Fermi velocity, density of states near the Fermi level and mean nearest-neighbour distance of crystals that contain zirconium

The table lists the Fermi velocity, density of states near the Fermi level and mean nearest-neighbour distance of 12 crystals that contain zirconium, calculated with r2SCAN in VASP 6.6.1.

| crystal | structure | mean Fermi velocity (×10⁵ m/s) | DOS within 0.2 eV of the Fermi level (states/eV per atom) | mean nearest-neighbour distance (Å) |
|---|---|---|---|---|
| ZrSi | Cmcm | 5.1 | 0.3 | 2.590 |
| ZrTaSi2 | Pmmm | 6.1 | 0.5 | 2.659 |
| ZrTl | P4/nmm | 3.4 | 1.0 | 3.035 |
| ZrHg3 | Cu3Au type | 4.0 | 0.8 | 3.124 |
| ZrCo2Sn | Heusler | 5.2 | 0.2 | 2.712 |
| Zr3Ga | Cu3Au type | 3.6 | 0.7 | 3.071 |
| ZrTi2 | P6/mmm | 2.5 | 1.0 | 2.819 |
| ZrHf2Nb | Pmm2 | 3.3 | 1.1 | 2.984 |
| ZrHf | R-3m | 4.5 | 1.4 | 3.182 |
| ZrP2 | P6/mmm | 7.8 | 0.5 | 2.540 |
| ZrCd3 | Cu3Au type | 4.2 | 0.8 | 3.103 |
| ZrNbSi2 | Pmmm | 5.5 | 0.5 | 2.666 |

Of the crystals in the table, ZrHf has the highest density of states near the Fermi level (1.4 states/eV per atom) and ZrCo2Sn the lowest density of states near the Fermi level (0.2 states/eV per atom). For most pairs of crystals in the table, the one with the higher density of states near the Fermi level also has the larger mean nearest-neighbour distance. Although the density of states near the Fermi level of ZrHf2Nb (1.1 states/eV per atom) is higher than that of ZrHg3 (0.8 states/eV per atom), the mean nearest-neighbour distance of ZrHf2Nb (2.984 Å) is smaller than that of ZrHg3 (3.124 Å). A mean density of states near the Fermi level of 0.4 states/eV per atom is found for the 3 crystals that contain silicon, and one of 0.8 states/eV per atom for the rest.